## Calculated mean nearest-neighbour distance and surface energy of films with (11-20) faces

For 10 films with (11-20) faces, we worked out the mean nearest-neighbour distance and surface energy. The method was SevenNet-l3i5, and the program was SevenNet 0.13.0. The table shows the values.

```
crystal,crystal structure,film,mean nearest-neighbour distance (Å),surface energy (J/m²)
GaInSbP(11-20),P3m1,8.5 Å,2.5219,0.21
CdHgS2(11-20),P3m1,6.3 Å,2.5123,0.24
NiTe(11-20),NiAs type,7.9 Å,2.5343,0.40
InTlP2(11-20),R3m,10.7 Å,2.5779,0.44
Ga2SbAs(11-20),R3m,8.5 Å,2.5082,0.44
GaP(11-20),wurtzite,3.8 Å,2.3146,0.54
AlGa2As2P(11-20),P3m1,10.0 Å,2.4071,0.63
Co3Ge2(11-20),P-6m2,7.7 Å,2.3384,1.31
NbB2(11-20),P6/mmm,9.3 Å,1.9847,1.97
HfNbC2(11-20),P-6m2,9.6 Å,2.1856,2.44
```

In most cases, a larger mean nearest-neighbour distance goes with a lower surface energy. There may be exceptions. Compare InTlP2(11-20) with CdHgS2(11-20). The mean nearest-neighbour distance is larger for InTlP2(11-20) (2.5779 Å) than for CdHgS2(11-20) (2.5123 Å). But the surface energy of InTlP2(11-20) (0.44 J/m²) is higher than that of CdHgS2(11-20) (0.24 J/m²).